**Density, minimum optical phonon frequency, volume per atom and minimum direct gap of crystals of space group P4/nmm**

For each of 7 crystals of space group P4/nmm, density, minimum optical phonon frequency, volume per atom and minimum direct gap are given. These were obtained with LDA, run in VASP.

```
crystal  density (g/cm³)  min. optical phonon at Γ (cm⁻¹)  volume per atom (Å³)  minimum direct gap (eV)
BaCuSeF            6.549                               12                 18.94                    1.285
BaCuSF             5.936                               58                 17.62                    1.449
BaCdAsF            6.576                               63                 21.70                    0.826
BaCdPF             5.973                               63                 20.83                    0.965
NaCuS              4.202                               91                 15.62                    0.450
YClO               4.907                              110                 15.83                    4.700
LaClO              5.744                              125                 18.34                    3.820
```

BaCdAsF has the highest density in the table, at 6.576 g/cm³. NaCuS has the lowest, at 4.202 g/cm³. A tendency is seen: as the density rises, the volume per atom mostly rises with it. Against this trend, the volume per atom of BaCuSeF (18.94 Å³) is smaller than that of BaCdPF (20.83 Å³), even though the density of BaCuSeF (6.549 g/cm³) is higher than that of BaCdPF (5.973 g/cm³). The density follows from the mean atomic mass over the volume per atom, multiplied by 1.6605 to obtain g/cm³ when u and Å³ are used. The 4 crystals that contain fluorine have a mean density of 6.258 g/cm³, the others a mean of 4.951 g/cm³.